**Calculated volume per atom and lattice parameter b of crystals of space group Pmmm that contain boron**

For 7 crystals of space group Pmmm that contain boron, the volume per atom and lattice parameter b were determined by calculation. The method was PBE and the code was the unnamed code. The densities reported here may be slightly low, since PBE usually gives volumes somewhat larger than measured.

| crystal | volume per atom (Å³) | b (Å) |
|---|---|---|
| TaZnB4 | 9.1 | 3.354 |
| TaGaB4 | 9.3 | 3.331 |
| TaAlB4 | 8.9 | 3.318 |
| TaMnB4 | 8.6 | 3.224 |
| NbMnB4 | 8.6 | 3.212 |
| MnMoB4 | 8.3 | 3.104 |
| VMnB4 | 7.7 | 2.991 |

The volume per atom is largest for TaGaB4, at 9.3 Å³, and smallest for VMnB4, at 7.7 Å³. In broad terms, the lattice parameter b tends to be larger where the volume per atom is larger. One exception is TaGaB4 relative to TaZnB4. The volume per atom is 9.3 Å³ for TaGaB4 and 9.1 Å³ for TaZnB4, but the lattice parameter b of TaGaB4, 3.331 Å, is smaller than the 3.354 Å of TaZnB4. The 4 crystals that contain manganese have a mean volume per atom of 8.3 Å³, compared with 9.1 Å³ for the remainder.